**Results for crystals of four elements: net spin moments per atom**

I ran BEEF-vdW calculations in VASP 6.6.1 for 7 crystals of four elements, and the table gives their net spin moments per atom. I did not calculate the mean atomic mass. It comes directly from the chemical formula.

```
crystal              mean atomic mass (u)  net moment per atom (μB)
Ti2FeCoSb2 (R3m)                     75.7                      0.15
FeCoPtMo (P4/nmm)                   101.5                      1.00
Al7Co3Ni2Pt2 (P2/m)                  62.4                      0.18
Ni4WMo3O16 (C2)                      40.1                      0.33
Ti2MnCoSb2 (R3m)                     75.5                      0.32
Al7CoNi4Pt2 (Pm)                     62.3                      0.04
Al7Co4NiPt2 (Pm)                     62.4                      0.20
```

There is no clear trend linking the net spin moment per atom to the mean atomic mass in these results.